Computed lattice parameter c and density for crystals of the WC type

Below are 10 crystals of the WC type. For each one the table gives the lattice parameter c and density, as calculated with r2SCAN+D3(BJ) in GPAW.

```
crystal  c (Å)  density (g/cm³)
ZnCd      4.72             8.43
ZnAl      4.57             5.07
AlAg      4.37             6.95
ZnHg      4.18            11.50
CdSe      3.53             6.85
CdS       3.42             5.86
GeC       2.74             6.44
AlN       2.56             3.90
SiC       2.55             3.73
BN        2.22             3.54
```

A larger lattice parameter c mostly comes with a higher density in this table, though not in every case. Exceptions exist. Take ZnAl: its lattice parameter c, 4.57 Å, is larger than that of CdSe, 3.53 Å. Yet its density, 5.07 g/cm³, is lower than that of CdSe, 6.85 g/cm³. Of the crystals listed, 3 contain zinc. Their mean density is 8.33 g/cm³, while the others have a mean of 5.32 g/cm³. At the top end of the density range sits ZnHg with 11.50 g/cm³, and at the bottom end sits BN with 3.54 g/cm³.